The minimum direct gap and effective electron mass of crystals that contain indium

We calculated the minimum direct gap and effective electron mass of 12 crystals that contain indium with GLLB-SC, using GPAW, and collect the results here. Structure relaxation had been done separately, with PBE. Unlike the other columns, the mean atomic mass is taken from the formula rather than calculated.

```
crystal             minimum direct gap (eV)  electron mass (mₑ)  mean atomic mass (u)
GaInN2 (Pmn2_1)                        1.02                0.09                    53
Ga3InN4 (Amm2)                         1.48                0.12                    48
Ga5InN6 (Cm)                           2.08                0.15                    46
AlInCu2Se4 (P-3m1)                     1.58                0.15                    73
AlGa3In2N6 (Cm)                        1.98                0.16                    46
YScIn2N4 (Fmmm)                        2.37                0.22                    52
AlGaIn2O6 (R3)                         4.04                0.28                    42
AlGa2InO6 (R3)                         4.64                0.29                    38
GaInCu2O4 (Pnnm)                       1.61                0.41                    47
Al5InN6 (P3m1)                         2.58                0.44                    28
Sc2InN3 (Immm)                         3.25                0.51                    41
ScInCu2O4 (P-31m)                      2.73                0.61                    44
```

The effective electron mass spans from 0.09 mₑ for GaInN2 to 0.61 mₑ for ScInCu2O4. If you sort the crystals by effective electron mass, the minimum direct gap mostly increases along with it, though a few crystals break the pattern. The trend does not hold for GaInCu2O4 and YScIn2N4. With 0.41 mₑ against 0.22 mₑ, GaInCu2O4 has the larger effective electron mass, and still its minimum direct gap, at 1.61 eV, is smaller than that of YScIn2N4, at 2.37 eV. A second exception is Al5InN6 against AlGaIn2O6: Al5InN6 has the larger effective electron mass (0.44 mₑ against 0.28 mₑ), yet its minimum direct gap of 2.58 eV is smaller than the 4.04 eV of AlGaIn2O6. The mean effective electron mass is 0.45 mₑ for the 3 crystals that contain scandium and 0.23 mₑ for all others.